## Work function and surface energy of films with (010) faces

For each of 12 films with (010) faces, we calculated the work function and surface energy with PBE, using Quantum ESPRESSO.

| crystal | crystal structure | film | work function (eV) | surface energy (J/m²) |
|---|---|---|---|---|
| Ta2Nb3N5(010) | Amm2 | 7.4 Å | 4.466 | 3.06 |
| NbW2(010) | Fmmm | 4.6 Å | 4.543 | 2.86 |
| TaNbP2(010) | Imm2 | 6.7 Å | 4.802 | 2.61 |
| TaNbAsP(010) | Imm2 | 10.3 Å | 4.603 | 2.47 |
| W2MoSi5Ge(010) | Cm | 9.2 Å | 4.340 | 2.12 |
| Ti2GaSi(010) | Pmc2_1 | 5.1 Å | 4.398 | 2.00 |
| ZrSiGe(010) | Fdd2 | 4.6 Å | 3.851 | 1.43 |
| ZrTa2C3(010) | Pmmn | 9.1 Å | 3.442 | 1.41 |
| Al6Co(010) | Immm | 5.6 Å | 4.370 | 1.20 |
| Al2CuAg(010) | Cm | 4.4 Å | 4.250 | 0.94 |
| BaPSe3(010) | P2_1/c | 16.3 Å | 4.311 | 0.38 |
| SrPb(010) | Cmcm | 6.2 Å | 2.334 | 0.31 |

SrPb(010) and TaNbP2(010) mark the lower and upper limits of the work function, with 2.334 eV and 4.802 eV respectively. Sorting the table by surface energy shows the work function mostly increasing along with it. The trend has exceptions. ZrTa2C3(010) has a higher surface energy than BaPSe3(010) (1.41 J/m² against 0.38 J/m²), yet its work function, 3.442 eV, is smaller than that of BaPSe3(010), 4.311 eV.